Calculated values of ionisation energy, band gap and electron affinity for films with (11-20) faces

The ionisation energy, band gap and electron affinity of 14 films with (11-20) faces are listed in the table below. All values were calculated with r2SCAN in VASP. Prior to these calculations, the structures were relaxed with PBEsol.

```
crystal           crystal structure             film  ionisation energy (eV)  band gap (eV)  electron affinity (eV)
CaSb2O6(11-20)                P-31m           10.5 Å                   7.541            2.3                   5.220
Zn3CdHgS5(11-20)                R3m            5.9 Å                   6.117            2.2                   3.952
SiGe4Sn(11-20)                 P3m1  4.1 Å, H-capped                   5.102            2.1                   2.967
MgS2(11-20)                    R-3m            3.9 Å                   5.858            2.1                   3.739
GaInAsP(11-20)                 P3m1            8.1 Å                   5.504            1.8                   3.724
B4PN3(11-20)                   P3m1            5.4 Å                   5.298            1.3                   3.984
MnTe(11-20)                wurtzite            4.4 Å                   5.097            1.3                   3.820
CaZn2SbAs(11-20)               P3m1            8.5 Å                   4.266            1.1                   3.197
TiSiC2(11-20)                  P3m1            6.5 Å                   4.382            1.1                   3.323
AlBAsN(11-20)                   R3m            9.8 Å                   4.840            1.0                   3.825
InBAsP(11-20)                  P3m1            7.4 Å                   5.032            1.0                   4.080
SnPbSeS(11-20)                 P3m1            8.2 Å                   4.590            0.9                   3.682
RbTiPBr2(11-20)               P-6m2            4.2 Å                   3.629            0.7                   2.893
CaAlAs(11-20)                  P3m1            9.9 Å                   3.683            0.4                   3.300
```

Values of the ionisation energy range from 3.629 eV for RbTiPBr2(11-20) to 7.541 eV for CaSb2O6(11-20). In most cases, the ionisation energy is higher where the band gap is larger. Counter to the trend, CaZn2SbAs(11-20) shows an ionisation energy of 4.266 eV, which is lower than the 4.840 eV found for AlBAsN(11-20), even though CaZn2SbAs(11-20) has the larger band gap (1.1 eV against 1.0 eV).